Results for crystals that contain calcium: band gap and effective electron mass

Collected below are the band gap and effective electron mass of 10 crystals that contain calcium, obtained from HSE06 calculations carried out with VASP. Before these calculations, all structures were relaxed with r2SCAN.

| crystal | structure | band gap (eV) | electron mass (mₑ) |
|---|---|---|---|
| CaMgC2O6 | R-3 | 7.196 | 1.64 |
| CaZnC2O6 | R-3 | 6.160 | 0.97 |
| CaCdC2O6 | R-3 | 5.546 | 0.83 |
| Ca3HfTiO7 | I4mm | 3.251 | 0.67 |
| SrCa2S3 | P-3m1 | 3.406 | 0.40 |
| SrCa2Se3 | P-3m1 | 3.027 | 0.38 |
| SrCa2Te3 | P-3m1 | 2.366 | 0.34 |
| Ca6Si2SO | C2/m | 1.170 | 0.25 |
| Sr2Ca2BiSbO | I4mm | 1.410 | 0.21 |
| Ca3SiO | Imma | 0.629 | 0.11 |

No crystal in the table exceeds CaMgC2O6 in effective electron mass (1.64 mₑ), and none falls below Ca3SiO (0.11 mₑ). The table shows a general tendency for the band gap to rise with the effective electron mass, even if individual crystals depart from it.

A comparison of Ca3HfTiO7 with SrCa2S3 runs the other way. With 0.67 mₑ against 0.40 mₑ, the effective electron mass of Ca3HfTiO7 is larger, while its band gap, 3.251 eV against 3.406 eV, is smaller. In the series SrCa2S3 0.40 mₑ, SrCa2Se3 0.38 mₑ, SrCa2Te3 0.34 mₑ, one element is replaced at each step by the next member down its group, and the effective electron mass falls each time.